### Maximum atomic spin moment and mean nearest-neighbour distance for crystals that contain manganese

This table holds calculated maximum atomic spin moment and mean nearest-neighbour distance for 8 crystals that contain manganese. The calculations used PBE as implemented in VASP 6.6.1.

| crystal | max. spin moment of an atom (μB) | mean nearest-neighbour distance (Å) |
|---|---|---|
| Mg4MnO5 (R-3m) | 4.4 | 2.14 |
| Mn2PCl (P-6m2) | 3.7 | 2.51 |
| Mn2FeNi4Pt (P4mm) | 3.4 | 2.52 |
| Mn3Sn (P6_3/mmc) | 1.7 | 2.53 |
| Mn2CdFe4Pb (R-3m) | 2.7 | 2.63 |
| Mn2Ni3Ag3 (P-4m2) | 3.9 | 2.66 |
| MgMn2Ir (Ama2) | 3.5 | 2.69 |
| MgMnTe2 (Pmn2_1) | 4.3 | 2.76 |

Mn3Sn sits at the bottom in maximum atomic spin moment with 1.7 μB. Mg4MnO5 sits at the top with 4.4 μB. No trend links the maximum atomic spin moment to the mean nearest-neighbour distance among the listed crystals.